A table of work function and mean nearest-neighbour distance for films that contain niobium

For 16 films that contain niobium, the work function and mean nearest-neighbour distance were calculated with PBEsol in the unnamed code, and the table gathers the results.

```
crystal,crystal structure,film,work function (eV),mean nearest-neighbour distance (Å)
NbCd3(111),–,"12 Å, Cd at the surface",4.163,2.94
Nb8In(100),I4/mmm,19.7 Å,3.984,2.77
Ta5Nb(100),P2/m,11.3 Å,4.068,2.71
Nb8Au(101),I4/mmm,9.5 Å,3.732,2.70
Ti3Nb3Bi2(10-10),R32,10.8 Å,3.721,2.69
NbMnPt6(111),–,"9 Å, Nb at the surface",5.472,2.68
NbGe2(11-20),P6_222,10.7 Å,4.207,2.63
TaNb4Mo5(110),P4/mmm,4.5 Å,4.507,2.62
Ti2TaNbSi4(010),–,"10 Å, Nb at the surface",4.093,2.46
Nb5V2(100),C2/m,4.6 Å,3.864,2.45
NbPSe(100),Immm,6.9 Å,4.819,2.44
Nb2AlC(10-10),P6_3/mmc,8.0 Å,4.195,2.28
TiNbC2(110),P4/mmm,4.4 Å,3.674,2.13
NbWCN(11-20),P3m1,8.7 Å,4.402,2.11
NbVN2(110),Cmc2_1,7.9 Å,2.947,2.05
TiNbO4(010),Cmmm,6.8 Å,4.168,1.91
```

- Set against each other, the work functions and mean nearest-neighbour distances of these crystals scatter without a clear pattern.
- Compare Nb8Au(101) and TiNbC2(110): nearly equal in work function (3.732 eV and 3.674 eV), they differ clearly in mean nearest-neighbour distance (2.70 Å and 2.13 Å).
- No other crystal in the table reaches the work function of NbMnPt6(111), 5.472 eV, and none falls below that of NbVN2(110), 2.947 eV.